This page lists the formation energy, density and mean nearest-neighbour distance of 10 crystals that contain scandium. I calculated all values with PET-MAD-S 1.6 in UPET.

| crystal | structure | formation energy (eV/atom) | density (g/cm³) | mean nearest-neighbour distance (Å) |
|---|---|---|---|---|
| ScN | P6_3/mmc | -2.097 | 3.676 | 2.1389 |
| Y3Sc4N7 | R-3m | -2.072 | 5.071 | 2.3159 |
| YSc8GaN10 | P2/m | -1.964 | 4.771 | 2.2242 |
| YSc3GaN5 | R3m | -1.728 | 5.241 | 2.2404 |
| Sc3InN4 | Pmmm | -1.644 | 5.452 | 2.2489 |
| Sc3AlInN5 | Imm2 | -1.544 | 5.241 | 2.1646 |
| Y3ScIn2N6 | Pmmm | -1.320 | 6.399 | 2.3622 |
| Sc2GeTe2Se2 | I-4m2 | -1.132 | 5.103 | 2.7933 |
| ScInAg2S4 | I-4 | -0.951 | 4.286 | 2.4804 |
| ScInSn | half-Heusler | -0.009 | 5.856 | 2.9489 |

Sorting by mean nearest-neighbour distance puts the crystals roughly, but not exactly, in order of rising formation energy. One exception is Y3Sc4N7: its mean nearest-neighbour distance is larger than that of Sc3AlInN5 (2.3159 Å against 2.1646 Å), yet its formation energy is lower (-2.072 eV/atom against -1.544 eV/atom). Of all entries, ScInSn has the largest mean nearest-neighbour distance, at 2.9489 Å, and ScN has the smallest, at 2.1389 Å.